# Crystals of four elements: minimum optical phonon frequency and maximum zone-centre phonon frequency without LO shift

The data set contains 10 crystals of four elements. For each, the minimum optical phonon frequency and maximum zone-centre phonon frequency without LO shift were calculated with PET-OMat-S, using UPET.

```
crystal              min. optical phonon at Γ (cm⁻¹)  max. phonon at Γ, no LO shift (cm⁻¹)
Pd3Pt3Si2Ge (P-62m)                               47                                 388.9
CaAl2InAs (P3m1)                                  56                                 241.5
Mg2InCuS4 (I-42m)                                 80                                 341.5
GaB2SbAs2 (I-4m2)                                 93                                 592.2
NaCdCuTe2 (P-4m2)                                 31                                 223.8
ScAl2In3N6 (Cm)                                   87                                 671.6
La2ScInO6 (P4/mmm)                              −170                                 728.1
Al3CuAg3Pt (P4mm)                                 48                                 268.8
Mn6PtOsN2 (P4/mmm)                                74                                 653.2
AlGa2In3Sb6 (C2)                                  43                                 277.5
```

Values of the minimum optical phonon frequency lie between −170 cm⁻¹, for La2ScInO6, and 93 cm⁻¹, for GaB2SbAs2. These data do not suggest a clear dependence of the minimum optical phonon frequency on the maximum zone-centre phonon frequency without LO shift.

In the phonon tables, a negative frequency denotes an imaginary frequency, which indicates that the structure is not stable in the form given. The data set includes crystals that exist only on paper. Whether each of them can be made is not something these calculations reveal.